Lattice parameter a and elastic constant C33, crystals of space group R-3 that contain oxygen

Lattice parameter a and elastic constant C33 were calculated for 13 crystals of space group R-3 that contain oxygen with SevenNet-0 in SevenNet 0.13.0 and are collected below.

\begin{tabular}{lrr}
\hline
crystal & a (Å) & C33 (GPa) \\
\hline
Ba2ZnB6O12 & 7.15 & 64.85 \\
SiSn3O8 & 6.99 & 399.10 \\
LaTaSn2O6 & 6.28 & 90.84 \\
CdPbO3 & 5.77 & 127.23 \\
Lu2YAlO6 & 5.66 & 190.88 \\
Sm2TiAlO6 & 5.52 & 236.98 \\
YSc2AlO6 & 5.51 & 209.17 \\
Li2TaNbO6 & 5.24 & 234.95 \\
Li2IrOsO6 & 5.12 & 182.20 \\
CaHgC2O6 & 5.10 & 74.24 \\
CuBiC2O6 & 4.97 & 80.75 \\
Al2O3 & 4.85 & 318.51 \\
CuAsC2O6 & 4.78 & 100.25 \\
\hline
\end{tabular}

The table gives no clear link between lattice parameter a and elastic constant C33.